The table below lists the effective hole mass, density and minimum direct gap of 7 crystals of space group P2_1/c, calculated with PBE in VASP 6.6.1.

| crystal | hole mass (mₑ) | density (g/cm³) | minimum direct gap (eV) |
|---|---|---|---|
| NaSb | 0.6 | 4.0 | 0.58 |
| ZnP2 | 0.4 | 3.5 | 0.75 |
| SiPSe3 | 1.5 | 3.6 | 1.38 |
| SnPSe3 | 0.8 | 4.7 | 1.44 |
| GePSe3 | 1.0 | 4.3 | 1.46 |
| Pb2Bi2O5 | 1.2 | 8.9 | 2.29 |
| HfB2O5 | 3.8 | 6.7 | 4.58 |

In most cases, a crystal with a larger effective hole mass than another also has the larger minimum direct gap of the two. Against this tendency, the minimum direct gap of SiPSe3 is smaller than that of GePSe3, 1.38 eV as opposed to 1.46 eV, even though SiPSe3 has the larger effective hole mass of the two (1.5 mₑ as opposed to 1.0 mₑ). In the series SiPSe3 1.5 mₑ, GePSe3 1.0 mₑ, SnPSe3 0.8 mₑ, where one element is replaced by the next one down in the same group, the effective hole mass falls at each step.